# Density, transverse speed of sound and elastic constant C44 of crystals that contain magnesium

For 8 crystals that contain magnesium, the table gives the density, transverse speed of sound and elastic constant C44. These values come from calculations with PET-MAD-S 1.6, carried out in UPET 0.3.1.

```
crystal	structure	density (g/cm³)	transverse speed of sound (km/s)	C44 (GPa)
MgCu2SeS2	I-4m2	4.084	2.066	22
YMgAg	P-62m	5.263	1.678	29
Mg4TeSe3	P3m1	3.411	2.160	14
Mg2Si	antifluorite	2.008	4.957	48
MgAu	CsCl type	10.426	1.670	52
Mg5TeSe4	I-4m2	3.384	2.240	24
Mg2Hg2TeSe3	P3m1	5.685	1.540	11
MgBeCd2Te4	P3m1	5.042	1.710	12
```

No crystal in the table exceeds Mg2Si in transverse speed of sound, which reaches 4.957 km/s there, and none falls below Mg2Hg2TeSe3, at 1.540 km/s. On the whole, crystals with a higher density have a lower transverse speed of sound, though there are exceptions. The tendency does not always hold. For MgAu the density is 10.426 g/cm³, for Mg2Hg2TeSe3 it is 5.685 g/cm³. The transverse speed of sound of MgAu is 1.670 km/s, which is higher than the 1.540 km/s of Mg2Hg2TeSe3.